**Computed Fermi velocity, degree of spin polarisation near the Fermi level and net spin moment per atom: crystals of two elements**

Each row of the table below is one of 10 crystals of two elements. The columns give the Fermi velocity, degree of spin polarisation near the Fermi level and net spin moment per atom, which we calculated with optB86b-vdW in VASP. The structures used here came from an earlier relaxation with PBEsol.

| crystal | structure | mean Fermi velocity (×10⁵ m/s) | degree of spin polarisation (%) | net moment per atom (μB) |
|---|---|---|---|---|
| CoCu2 | fluorite | 1.464 | 79.13 | 0.51 |
| CoAg | WC type | 2.971 | 73.82 | 0.84 |
| FePd | C2/m | 3.779 | 60.35 | 1.58 |
| FeNi | C2/m | 2.644 | 54.82 | 1.56 |
| FeNi | P4/mmm | 4.469 | 31.91 | 1.57 |
| FePd3 | R-3m | 3.640 | 24.28 | 0.94 |
| CoRu2 | fluorite | 3.101 | 15.90 | 0.50 |
| Fe3Ni | Cu3Au type | 2.406 | 14.24 | 1.57 |
| RuRe | CsCl type | 3.893 | 5.53 | 0.16 |
| TiCu | Pmma | 2.859 | 0.86 | 0.13 |

Sorting the crystals by degree of spin polarisation near the Fermi level did not put the Fermi velocity in any clear order. The Fermi velocity was highest for FeNi (P4/mmm) at 4.469 ×10⁵ m/s and lowest for CoCu2 at 1.464 ×10⁵ m/s.